### A comparison of surface energy, minimum direct gap and electron affinity in films that contain sulfur

Listed below are the surface energy, minimum direct gap and electron affinity of 10 films that contain sulfur, as obtained from calculations at the PBE level with Quantum ESPRESSO.

| crystal | crystal structure | film | surface energy (J/m²) | minimum direct gap (eV) | electron affinity (eV) |
|---|---|---|---|---|---|
| Hf2S3O(001) | P2_1 | 19.7 Å | 0.685 | 1.7 | 3.724 |
| Mg4CdS5(11-20) | R3m | 8.1 Å | 0.511 | 2.7 | 3.563 |
| ZnBe3Te2S2(11-20) | R3m | 5.8 Å | 0.358 | 1.5 | 4.071 |
| Zn5Se4S(11-20) | R3m | 6.0 Å | 0.348 | 2.0 | 3.773 |
| CdSnS3(11-20) | R-3 | 13.2 Å | 0.312 | 0.9 | 5.545 |
| Na4SnS4(001) | P-42_1c | 3.5 Å | 0.303 | 2.1 | 3.513 |
| TaTlS3(010) | Pnma | 5.3 Å | 0.288 | 1.3 | 4.885 |
| Zn3Cd2SeS4(11-20) | R3m | 4.0 Å | 0.243 | 2.4 | 3.657 |
| CdPb3S4(11-20) | R-3m | 8.3 Å | 0.199 | 1.7 | 3.245 |
| Cd3TeS2(11-20) | P-3m1 | 4.0 Å | 0.080 | 2.1 | 3.718 |

The data suggest an inverse tendency: where the minimum direct gap is larger, the electron affinity is usually smaller. An exception is Zn3Cd2SeS4(11-20). Its minimum direct gap (2.4 eV) is larger than that of CdPb3S4(11-20) (1.7 eV), yet its electron affinity, 3.657 eV, is larger than the 3.245 eV of CdPb3S4(11-20). Among the crystals in the table, Mg4CdS5(11-20) has the largest minimum direct gap, at 2.7 eV, and CdSnS3(11-20) has the smallest minimum direct gap, at 0.9 eV.